Calculated ionisation energy and mean nearest-neighbour distance of films with (11-20) faces

Each row of the table belongs to one of 18 films with (11-20) faces and gives ionisation energy and mean nearest-neighbour distance, calculated with HSE06 in the unnamed code.

| crystal | crystal structure | film | ionisation energy (eV) | mean nearest-neighbour distance (Å) |
|---|---|---|---|---|
| BaNiF6(11-20) | R-3m | 7.3 Å | 10.6 | 1.8873 |
| ZnSiO3(11-20) | R-3 | 7.1 Å | 8.1 | 1.7522 |
| GaBiTeO6(11-20) | P312 | 7.8 Å | 7.8 | 1.9140 |
| In2O3(11-20) | R-3c | 5.5 Å | 7.4 | 2.0703 |
| Y2ZnNiO6(11-20) | R-3 | 8.1 Å | 7.3 | 1.9297 |
| CaSnO3(11-20) | R-3 | 5.5 Å | 7.0 | 2.0456 |
| Mg2Zn3TeSe4(11-20) | R3m | 6.2 Å | 6.3 | 2.4742 |
| Zn4CdTeSe4(11-20) | R3m | 8.2 Å | 6.0 | 2.4639 |
| SnPb3O6(11-20) | R-3 | 5.9 Å | 5.9 | 2.0660 |
| In4AsP3(11-20) | P3m1 | 10.5 Å | 5.6 | 2.5403 |
| GaCdSbSe(11-20) | R3m | 6.5 Å | 5.5 | 2.5392 |
| ZnInAsTe(11-20) | R3m | 8.6 Å | 5.5 | 2.5360 |
| ZnTe(11-20) | P6_422 | 5.0 Å | 5.4 | 2.5801 |
| MgZn2P2(11-20) | P-3m1 | 5.9 Å | 5.3 | 2.4456 |
| ScInSe2(11-20) | R3m | 5.7 Å | 5.1 | 2.6379 |
| ZrZnN2(11-20) | P3m1 | 6.5 Å | 4.9 | 1.9455 |
| SrMg2As2(11-20) | P-3m1 | 4.4 Å | 4.7 | 2.6790 |
| BaMg2As2(11-20) | P-3m1 | 11.2 Å | 4.3 | 2.7711 |

At the top of the range, BaNiF6(11-20) reaches an ionisation energy of 10.6 eV. At the bottom stands BaMg2As2(11-20) with 4.3 eV. Crystals with a higher ionisation energy mostly have a smaller mean nearest-neighbour distance, though not without exceptions. Compare Mg2Zn3TeSe4(11-20) with ZrZnN2(11-20): Mg2Zn3TeSe4(11-20) has the higher ionisation energy, 6.3 eV against 4.9 eV, and still its mean nearest-neighbour distance (2.4742 Å) is larger than that of ZrZnN2(11-20) (1.9455 Å).